Using optB86b-vdW as implemented in VASP, we obtain the minimum direct gaps of 12 crystals that contain silicon, shown in the table. All crystal structures are relaxed beforehand with r2SCAN. The mean atomic mass follows from the formula alone and is not a result of the calculations.

| crystal | minimum direct gap (eV) | mean atomic mass (u) |
|---|---|---|
| SiO2 (P3_221) | 6.20 | 20 |
| Si5GeC6 (P3m1) | 3.15 | 24 |
| Si3SnO8 (P1) | 3.77 | 28 |
| HfSi7C8 (Pm) | 1.84 | 29 |
| SiGe3O8 (P2/m) | 2.44 | 31 |
| Si2GeSnO8 (Pmmm) | 2.52 | 31 |
| Rb2SiF6 (Fm-3m) | 7.35 | 35 |
| Zr3SiO8 (P2/m) | 2.68 | 36 |
| HfSi2GeO8 (Pmmm) | 1.79 | 36 |
| Si3Ge (Pmn2_1) | 0.41 | 39 |
| Si4Ge5Sn (I-4) | 1.12 | 59 |
| SiGe5 (P3m1) | 0.28 | 65 |

The mean atomic mass and the minimum direct gap run in opposite directions, with a higher mean atomic mass generally going with a smaller minimum direct gap. Rb2SiF6 departs from this trend: its mean atomic mass is higher than that of Si5GeC6 (35 u against 24 u), yet its minimum direct gap is larger (7.35 eV against 3.15 eV). Of all crystals listed, Rb2SiF6 shows the largest minimum direct gap, at 7.35 eV, while SiGe5 shows the smallest, at 0.28 eV. Averaged over the 7 crystals that contain germanium, the minimum direct gap is 1.67 eV, compared with 4.37 eV for the rest.